The table lists the extinction coefficient at 589 nm and formation energy of 12 crystals that contain niobium, calculated with r2SCAN in VASP.

```
crystal	structure	extinction coefficient at 589 nm	formation energy (eV/atom)
NbCo2Ag	Pm-3m	4.028	0.250
Nb2Ni5Pd5	Pmmm	4.229	-0.204
K2TaNbO6	R3m	0.000	-2.888
TaNbRh6	P4/mmm	4.321	-0.609
NbO2	Pbca	2.022	-2.770
NbPbO3	cubic perovskite	0.793	-2.223
Ta3NbAl12	Im-3m	3.086	-0.227
TaNbAl2O8	P2	0.000	-3.190
CaNbVO6	P-1	0.000	-2.996
Hf3NbAl12	Im-3m	2.744	-0.378
Y2TaNbO8	P2	0.000	-3.562
Sc2TaNbO8	P2	0.000	-3.461
```

Of the crystals listed, 7 contain oxygen. Their mean extinction coefficient at 589 nm is 0.402, while the others average 3.682. Crystals with a higher extinction coefficient at 589 nm tend to have a higher formation energy as well, though not without exception. The tendency does not hold for TaNbRh6 and NbCo2Ag. Although TaNbRh6 has a higher extinction coefficient at 589 nm (4.321 against 4.028), its formation energy is lower (-0.609 eV/atom against 0.250 eV/atom).